Calculated density of states near the Fermi level and formation energy for crystals that contain copper

I ran PBE calculations in GPAW on 8 crystals that contain copper to get their density of states near the Fermi level and formation energy. The table gives the results.

```
crystal           DOS within 0.2 eV of the Fermi level (states/eV per atom)  formation energy (eV/atom)
Al3Cu5 (P2/m)                                                          0.23                     -0.1861
Zn2Cu3 (Immm)                                                          0.28                     -0.0824
CdCu5 (P6/mmm)                                                         0.35                      0.0727
In2Cu (C2/m)                                                           0.35                      0.0906
FeCuP (P-62m)                                                          0.51                     -0.0518
Cu3GeTe (Pmmm)                                                         0.57                      0.3292
TiTaCu2 (Pmm2)                                                         0.71                      0.1665
NiCu3Ru2 (P-3m1)                                                       1.07                      0.1604
```

NiCu3Ru2 has the highest density of states near the Fermi level in the table, 1.07 states/eV per atom, and Al3Cu5 the lowest, 0.23 states/eV per atom. On the whole, the formation energy is higher where the density of states near the Fermi level is higher. Compare NiCu3Ru2 with Cu3GeTe: the first has the higher density of states near the Fermi level (1.07 states/eV per atom against 0.57 states/eV per atom) and still the lower formation energy (0.1604 eV/atom against 0.3292 eV/atom).